**Crystals with the hcp structure: elastic constant C33, lattice parameter c and volume per atom**

Here is a table of 7 crystals with the hcp structure with their elastic constant C33, lattice parameter c and volume per atom, all calculated with MACE-MPA-0 in MACE.

```
crystal,C33 (GPa),c (Å),volume per atom (Å³)
Co,400.9,4.0263,10.869
Ni,364.7,4.0602,10.897
Cu,235.4,4.2108,12.045
Ag,141.8,4.8152,18.025
Hf,221.6,5.0579,22.423
Sc,87.9,5.1084,24.322
Na,16.1,6.0865,36.466
```

The volume per atom and the elastic constant C33 broadly run in opposite directions here. A larger volume per atom usually means a lower elastic constant C33, though not in every case. An example that does not fit is Hf against Ag: 22.423 Å³ against 18.025 Å³ in volume per atom, but 221.6 GPa against 141.8 GPa in elastic constant C33, so the elastic constant C33 of Hf is higher. Co has the highest elastic constant C33, at 400.9 GPa, while Na has the lowest, at 16.1 GPa.